The table below lists the density and mean nearest-neighbour distance of 9 crystals that contain ruthenium, calculated with RPBE in VASP 6.6.1.

```json
[
  {"crystal": "TaAgRu2", "structure": "Heusler", "density (g/cm³)": 12.79, "mean nearest-neighbour distance (Å)": 2.7457},
  {"crystal": "RuWSi", "structure": "half-Heusler", "density (g/cm³)": 10.39, "mean nearest-neighbour distance (Å)": 2.5323},
  {"crystal": "GaRu", "structure": "CsCl type", "density (g/cm³)": 9.99, "mean nearest-neighbour distance (Å)": 2.6415},
  {"crystal": "FeNi4Ru3", "structure": "R-3m", "density (g/cm³)": 9.85, "mean nearest-neighbour distance (Å)": 2.6018},
  {"crystal": "RuSb2", "structure": "Pnnm", "density (g/cm³)": 8.59, "mean nearest-neighbour distance (Å)": 2.6649},
  {"crystal": "RuSi", "structure": "P2_13", "density (g/cm³)": 7.98, "mean nearest-neighbour distance (Å)": 2.4025},
  {"crystal": "RuAs2", "structure": "Pnnm", "density (g/cm³)": 7.95, "mean nearest-neighbour distance (Å)": 2.4792},
  {"crystal": "RuP2", "structure": "Pnnm", "density (g/cm³)": 6.06, "mean nearest-neighbour distance (Å)": 2.2916},
  {"crystal": "TiPdRuSi6", "structure": "P3m1", "density (g/cm³)": 4.84, "mean nearest-neighbour distance (Å)": 2.4755}
]
```

As a rule, the higher the density, the larger the mean nearest-neighbour distance, though not without exceptions. One pair that goes against it is RuWSi (density 10.39 g/cm³, mean nearest-neighbour distance 2.5323 Å) and RuSb2 (density 8.59 g/cm³, mean nearest-neighbour distance 2.6649 Å). RuWSi has the higher density, yet its mean nearest-neighbour distance is smaller. A series in which one element moves down its group shows the density increasing at every step: RuP2 6.06 g/cm³, RuAs2 7.95 g/cm³, RuSb2 8.59 g/cm³. Among these crystals, TiPdRuSi6 has the lowest density (4.84 g/cm³) and TaAgRu2 the highest (12.79 g/cm³).